This update covers 10 films that contain antimony, with the band gap, ionisation energy and electron affinity of each calculated with PW91 in SIESTA. For the geometry, we relied on structures relaxed earlier with PBEsol.

```
crystal,crystal structure,film,band gap (eV),ionisation energy (eV),electron affinity (eV)
Rb3Sb(0001),P6_3/mmc,16.7 Å,0.384,1.19,0.8
Al3Ga2Sb5(100),C2,14.6 Å,0.406,4.43,4.0
In3SbAs2(100),I-4m2,6.6 Å,0.245,4.63,4.4
GaIn4Sb5(100),Imm2,4.6 Å,1.154,4.71,3.6
GaIn2SbAs2(11-20),P3m1,8.6 Å,0.900,4.71,3.8
ZnSnSbAs(11-20),R3m,10.6 Å,0.422,4.79,4.4
Ga3SbAs2(100),C2,6.2 Å,0.266,4.86,4.6
In2SbP(11-20),P3m1,4.4 Å,1.645,5.15,3.5
K3SbS4(001),I-43m,15.3 Å,2.185,5.53,3.3
Li2NbSbO6(010),Amm2,6.6 Å,2.185,7.74,5.6
```

If we take only the 4 crystals that contain arsenic, their mean band gap is 0.458 eV, while the rest of the table averages 1.327 eV. On the whole, the ionisation energy follows the band gap upward, although some crystals may not fit the trend. GaIn4Sb5(100) and Ga3SbAs2(100) go against this. The band gap of GaIn4Sb5(100) is larger (1.154 eV versus 0.266 eV), but its ionisation energy, 4.71 eV, is lower than the 4.86 eV of Ga3SbAs2(100). In3SbAs2(100) and Rb3Sb(0001) break the tendency too, since Rb3Sb(0001) reaches the larger band gap (0.384 eV against 0.245 eV) but ends up with the lower ionisation energy (1.19 eV against 4.63 eV).